Degree of spin polarisation near the Fermi level, net spin moment per atom and density of states near the Fermi level computed for a set of crystals that contain nickel

Listed below are 9 crystals that contain nickel with their degree of spin polarisation near the Fermi level, net spin moment per atom and density of states near the Fermi level, all calculated with AM05 using VASP 6.6.1. Structure relaxation had been done separately with PBEsol.

| crystal | structure | degree of spin polarisation (%) | net moment per atom (μB) | DOS within 0.2 eV of the Fermi level (states/eV per atom) |
|---|---|---|---|---|
| Al5CoNi | R3m | 9.14 | 0.07 | 0.46 |
| FeNi | P4/mmm | 40.58 | 1.62 | 0.63 |
| Fe2Co3Ni2Pt | Pmmm | 55.12 | 1.48 | 0.82 |
| GaNi3 | Cu3Au type | 39.87 | 0.19 | 0.97 |
| FeCoNiPd | P2/m | 68.82 | 1.37 | 0.95 |
| CoNi2Si | Heusler | 53.75 | 0.28 | 1.27 |
| MnNi2Si | Heusler | 30.53 | 0.94 | 0.68 |
| Mn3FeNiPd3 | Imm2 | 61.77 | 2.01 | 0.84 |
| Ti4Co5Ni | P4/mmm | 14.02 | 0.08 | 1.17 |

The net spin moment per atom ranges from 0.07 μB for Al5CoNi to 2.01 μB for Mn3FeNiPd3. The net spin moment per atom and the degree of spin polarisation near the Fermi level tend to rise together across the table. An exception appears when FeNi is compared with FeCoNiPd. With a net spin moment per atom of 1.62 μB against 1.37 μB, FeNi has the larger net spin moment per atom, while its degree of spin polarisation near the Fermi level (40.58 %) is lower than that of FeCoNiPd (68.82 %). The 4 crystals that contain iron have a mean net spin moment per atom of 1.62 μB. The others have a mean net spin moment per atom of 0.31 μB.